The table lists lattice parameter a, minimum optical phonon frequency and formation energy for 8 crystals of space group Fm-3m that contain iodine. All values are calculated with PET-OMat-S in UPET 0.3.1.

```
crystal      a (Å)  min. optical phonon at Γ (cm⁻¹)  formation energy (eV/atom)
Na2PtI6    11.1930                           −68.01                     −0.6877
LiTl2SbI6  11.8625                           −38.73                     −0.6890
Li2GaInI6  11.8980                          −129.09                     −0.6032
Li2AlInI6  11.9919                          −159.90                     −0.6511
Li2ScInI6  12.3033                          −134.30                     −0.8905
Li2LuInI6  12.5144                          −143.58                     −0.9311
K3LuI6     12.6332                           −47.87                     −1.4881
K3ErI6     12.6935                           −48.71                     −1.4978
```

Crystals with a larger lattice parameter a mostly have a lower formation energy. For Li2GaInI6 the lattice parameter a is larger than for Na2PtI6 (11.8980 Å, 11.1930 Å), but the formation energy is higher (−0.6032 eV/atom, −0.6877 eV/atom). Phonon frequencies listed as negative are imaginary. Where they occur, the structure is not stable in this form.